Band gap, effective hole mass and effective electron mass for crystals of two elements, as calculated

The table below lists the band gap, effective hole mass and effective electron mass of 6 crystals of two elements, all calculated with LDA in FLEUR. We did not relax the structures with the same method: that step had already been done with r2SCAN+rVV10.

| crystal | structure | band gap (eV) | hole mass (mₑ) | electron mass (mₑ) |
|---|---|---|---|---|
| ZrS2 | P6_3mc | 0.88 | 0.77 | 0.7 |
| MoS2 | P6_3/mmc | 0.84 | 0.76 | 0.6 |
| MoSe2 | P6_3/mmc | 0.83 | 0.97 | 0.6 |
| MoTe2 | P6_3/mmc | 0.75 | 1.48 | 0.5 |
| WSe2 | P6_3/mmc | 0.97 | 0.89 | 0.5 |
| TlF | rock salt | 1.78 | 0.43 | 0.3 |

In most of the table, the band gap falls as the effective hole mass rises, so that a larger effective hole mass tends to come with a smaller band gap. WSe2 and MoS2 go against this. Although WSe2 has the larger effective hole mass of the two (0.89 mₑ and 0.76 mₑ), its band gap of 0.97 eV is larger than the 0.84 eV of MoS2. The band gaps here come from LDA, which usually gives smaller values than measurement does.